## Table of mean nearest-neighbour distance and maximum zone-centre phonon frequency without LO shift for crystals that contain magnesium

The table below lists the mean nearest-neighbour distance and maximum zone-centre phonon frequency without LO shift of 16 crystals that contain magnesium. All values were calculated with SevenNet-0 in SevenNet.

```
crystal     structure  mean nearest-neighbour distance (Å)  max. phonon at Γ, no LO shift (cm⁻¹)
MgCuNF           P3m1                                 1.90                                 736.8
Sr2MgSn2O7    P-42_1m                                 2.06                                 699.8
Mg2TeSe        Pmn2_1                                 2.66                                 259.5
Mg2HfGeO6          R3                                 1.98                                 667.6
CaMg2Sn2S5     I4/mmm                                 2.64                                 321.2
MgGeO3           Pnma                                 1.95                                 722.2
MgCuO2          P-6m2                                 2.05                                 507.1
Mg2HfTiO6       Fm-3m                                 2.11                                 946.0
RbNaMgF4       P4/mmm                                 2.21                                 486.2
Mg2ZrHfO6      P4/mmm                                 2.20                                 841.6
Mg5HgO6          C2/m                                 2.13                                 583.2
Mg6ZnS7          R-3m                                 2.60                                 318.0
Mg5SnO6          C2/m                                 2.13                                 541.2
YMgAuPb         F-43m                                 3.13                                 169.8
MgFeGe          P-62m                                 2.54                                 258.5
Mg2HfTiO6        Pmm2                                 1.94                                 825.1
```

Crystals with a higher maximum zone-centre phonon frequency without LO shift tended to have a smaller mean nearest-neighbour distance. The trend was broken by Mg2ZrHfO6 and Mg2HfGeO6: although the maximum zone-centre phonon frequency without LO shift of Mg2ZrHfO6 (841.6 cm⁻¹) was higher than that of Mg2HfGeO6 (667.6 cm⁻¹), its mean nearest-neighbour distance (2.20 Å) was larger than that of Mg2HfGeO6 (1.98 Å). Mg2HfTiO6 (Fm-3m) came out with the highest maximum zone-centre phonon frequency without LO shift, 946.0 cm⁻¹, and YMgAuPb with the lowest maximum zone-centre phonon frequency without LO shift, 169.8 cm⁻¹. Averaged over the 4 crystals that contain hafnium, the maximum zone-centre phonon frequency without LO shift was 820.1 cm⁻¹. For the other crystals it was 467.0 cm⁻¹.